For 17 crystals of space group P4/mmm that contain oxygen I computed the Young's modulus, bulk modulus, longitudinal speed of sound and mean nearest-neighbour distance with PBEsol in VASP. The table gives the results.

\begin{tabular}{lrrrr}
\hline
crystal & Young's modulus (GPa) & bulk modulus (GPa) & longitudinal speed of sound (km/s) & mean nearest-neighbour distance (Å) \\
\hline
CaTaNO2 & 307.0 & 213 & 7.34 & 2.15 \\
Sr2HfTaO6 & 231.5 & 187 & 6.25 & 2.19 \\
BaSrTi2O6 & 285.5 & 182 & 7.69 & 2.13 \\
BaCaHf2O6 & 241.6 & 175 & 6.32 & 2.22 \\
BaZr2PbO6 & 223.3 & 166 & 6.28 & 2.25 \\
Ba2TiSnO6 & 259.4 & 164 & 6.73 & 2.17 \\
NaLaSn2O6 & 204.0 & 159 & 6.52 & 2.18 \\
RbScHf2O6 & 206.3 & 150 & 6.26 & 2.11 \\
SrCrO2 & 168.7 & 120 & 6.23 & 2.11 \\
SrMgO2 & 182.0 & 112 & 7.00 & 2.39 \\
CaZrSeO2 & 149.5 & 110 & 6.51 & 2.35 \\
NaPbO2 & 142.8 & 104 & 4.74 & 2.27 \\
NaCuO & 94.7 & 65 & 5.34 & 2.00 \\
Sr2SeO & 92.5 & 56 & 4.81 & 2.90 \\
Li6BrClO2 & 97.1 & 55 & 6.38 & 2.10 \\
Sr2TeO & 72.7 & 45 & 4.26 & 3.05 \\
Rb4KNaAu2O2 & 29.2 & 20 & 2.76 & 2.77 \\
\hline
\end{tabular}

The Young's modulus and the bulk modulus tend to go together: a higher Young's modulus mostly comes with a higher bulk modulus. This does not hold for Ba2TiSnO6 and Sr2HfTaO6. With 259.4 GPa against 231.5 GPa, Ba2TiSnO6 has the higher Young's modulus, yet its bulk modulus is lower: 164 GPa against 187 GPa.

Averaged over the 4 crystals that contain barium, the Young's modulus is 252.4 GPa, against 152.2 GPa for the rest. Of all entries, CaTaNO2 shows the highest Young's modulus, at 307.0 GPa, while the lowest Young's modulus belongs to Rb4KNaAu2O2, at 29.2 GPa.